Maximum shift of a host atom, outward shift of the neighbours and density of states near the Fermi level in point defects in crystals that contain carbon, calculated values

This entry gives maximum shift of a host atom, outward shift of the neighbours and density of states near the Fermi level for 6 point defects in crystals that contain carbon. The values come from PBEsol calculations in VASP.

| crystal | crystal structure | defect | max. shift of a host atom (Å) | mean outward shift of neighbours (Å) | DOS within 0.4 eV of the Fermi level (states/eV per atom) |
|---|---|---|---|---|---|
| Si4GeC | P3m1 | Si-on-C antisite, cell of 24 atoms | 0.323 | 0.3 | 0.117 |
| Ti3Al3Si2C4 | P3m1 | Al vacancy (site 2 of 3), cell of 47 atoms | 0.153 | 0.1 | 0.275 |
| ZrHf2CN2 | P3m1 | N vacancy (next to 6 Hf), cell of 23 atoms | 0.043 | 0.0 | 0.280 |
| TiCrC2 | R-3m | Cr vacancy, cell of 27 atoms | 0.064 | 0.0 | 0.491 |
| Hf2Ti3CN4 | R3m | N-on-C antisite, cell of 40 atoms | 0.020 | 0.0 | 0.337 |
| Zr2InC | P6_3/mmc | In vacancy, cell of 31 atoms | 0.027 | 0.0 | 0.424 |

The maximum shift of a host atom of the Si-on-C antisite in Si4GeC is 0.323 Å, the largest here. The maximum shift of a host atom of the N-on-C antisite in Hf2Ti3CN4 is 0.020 Å, the smallest here. A larger outward shift of the neighbours mostly goes with a larger maximum shift of a host atom in this table.